Density of states near the Fermi level and work function of films that contain tungsten

The table below lists the density of states near the Fermi level and work function of 11 films that contain tungsten, calculated with PBE in SIESTA. The crystal structures had been relaxed beforehand with PBEsol, a different method from the one used here.

| crystal | crystal structure | film | DOS within 0.2 eV of the Fermi level (states/eV per atom) | work function (eV) |
|---|---|---|---|---|
| IrWO5(010) | Amm2 | 3.9 Å | 0.25 | 5.52 |
| Co2W2BP(010) | Pmn2_1 | 17.5 Å | 0.75 | 4.85 |
| W3Si5Ge(010) | Cm | 9.1 Å | 0.52 | 4.23 |
| WN(11-20) | WC type | 8.5 Å | 0.50 | 4.21 |
| W2MoN3(11-20) | P-6m2 | 5.7 Å | 0.38 | 4.21 |
| WSiGe(110) | I4mm | 9.2 Å | 0.57 | 4.20 |
| TaWN2(11-20) | P-6m2 | 8.7 Å | 0.34 | 4.08 |
| TiWGe(10-10) | P-62m | 6.1 Å | 0.90 | 3.91 |
| Rb2WCl6(111) | Fm-3m | 22.7 Å | 1.21 | 3.74 |
| Ti3WC4(11-20) | R-3m | 7.6 Å | 0.36 | 3.70 |
| AlWN2(11-20) | P3m1 | 4.5 Å | 0.25 | 3.27 |

A pair with nearly identical work function is Rb2WCl6(111) and Ti3WC4(11-20), at 3.74 eV and 3.70 eV. Their values of density of states near the Fermi level, 1.21 states/eV per atom and 0.36 states/eV per atom, are quite different. In this set of crystals, work function and density of states near the Fermi level do not appear to be related in any clear way.